Band gaps of crystals that contain oxygen

The following table contains calculated values of band gaps for 7 crystals that contain oxygen. The calculations were carried out in GPAW with LDA. A different method, r2SCAN+D3(BJ), had been used to relax the crystal structures before these calculations were made. The column of mean atomic mass was not produced by the calculations. It is simply worked out from the formula.

```
crystal              band gap (eV)  mean atomic mass (u)
CdSn3O4 (Pmm2)               0.000                  66.6
CuO2 (Cmcm)                  0.000                  31.8
TeH2O4 (P2_12_12_1)          1.679                  27.7
Si3GeO8 (I-42m)              3.826                  23.7
H2SeO3 (P1)                  4.287                  21.5
MgSn3O4 (Pmm2)               0.403                  55.6
Al2CdSnO6 (P-3m1)            0.000                  38.1
```

It can be seen that mean atomic mass and band gap mostly run in opposite directions: the crystals with a higher mean atomic mass usually have a smaller band gap. The trend does not hold everywhere. Compared with CuO2, MgSn3O4 has a higher mean atomic mass (55.6 u against 31.8 u), but its band gap is larger (0.403 eV against 0.000 eV). If only the 3 crystals that contain tin are considered, a mean band gap of 0.134 eV is obtained, compared with 2.448 eV for the remaining crystals.